The following table summarizes calculated electron affinity, surface energy and band gap for 7 films that contain niobium. The calculations employed PBEsol as implemented in VASP 6.6.1.

```
crystal	crystal structure	film	electron affinity (eV)	surface energy (J/m²)	band gap (eV)
LaNbO4(101)	I4_1/a	14.6 Å	1.3	1.0	4.03
NbAlO4(001)	C2/m	6.2 Å	3.2	0.8	3.73
NbGaO4(001)	C2/m	18.9 Å	3.6	0.7	3.38
LuNbO4(001)	P2/c	10.4 Å	3.9	1.0	3.36
NaNbO3(11-20)	R3c	5.5 Å	2.5	0.8	3.35
NbBO4(110)	I4_1/amd	8.8 Å	5.2	1.5	2.73
NbInO4(001)	P2/c	5.1 Å	4.4	1.2	2.58
```

Among the crystals considered, LaNbO4(101) has the largest band gap (4.03 eV), while NbInO4(001) has the smallest (2.58 eV). With some exceptions, the crystals with a larger electron affinity show a smaller band gap. One departure from the trend concerns NbGaO4(001) and NaNbO3(11-20): the electron affinity of NbGaO4(001) is larger (3.6 eV versus 2.5 eV), yet its band gap (3.38 eV) is larger than that of NaNbO3(11-20) (3.35 eV).